Calculated quantities: Poisson's ratio, Young's modulus, longitudinal speed of sound and Debye temperature. Set: 10 crystals of space group Pm. Method: MACE-MPA-0. Program: MACE.

```
crystal        Poisson's ratio  Young's modulus (GPa)  longitudinal speed of sound (km/s)  elastic Debye temperature (K)
AlGa2InCu2O8              0.38                    114                                 6.2                          405.0
NiPd3Pt2SiGe2             0.39                    108                                 4.3                          249.3
WMoSbAsP2                 0.28                    176                                 5.1                          361.2
ZrHfCoP                   0.29                    172                                 5.0                          353.3
Mg2GaIn2Hg                0.43                     17                                 2.6                          112.8
Fe3Ni5                    0.31                    201                                 5.8                          446.2
Zr3HfSi3Ge                0.22                    239                                 6.2                          468.3
GaIn3SbAs2P               0.31                     60                                 4.0                          227.7
Sc2AlGaCd2O8              0.37                    111                                 6.2                          406.3
Si3Sn3N8                  0.33                    139                                 6.6                          459.9
```

A higher Poisson's ratio is mostly accompanied by a lower Young's modulus. AlGa2InCu2O8 and GaIn3SbAs2P deviate from this tendency. AlGa2InCu2O8 has the higher Poisson's ratio of the two (0.38 against 0.31), yet its Young's modulus is higher than that of GaIn3SbAs2P (114 GPa against 60 GPa). Averaged over the 3 crystals that contain indium, the Young's modulus is 64 GPa. Averaged over the rest, it is 164 GPa. The largest value of Young's modulus is found for Zr3HfSi3Ge, the smallest for Mg2GaIn2Hg. The two values are 239 GPa and 17 GPa.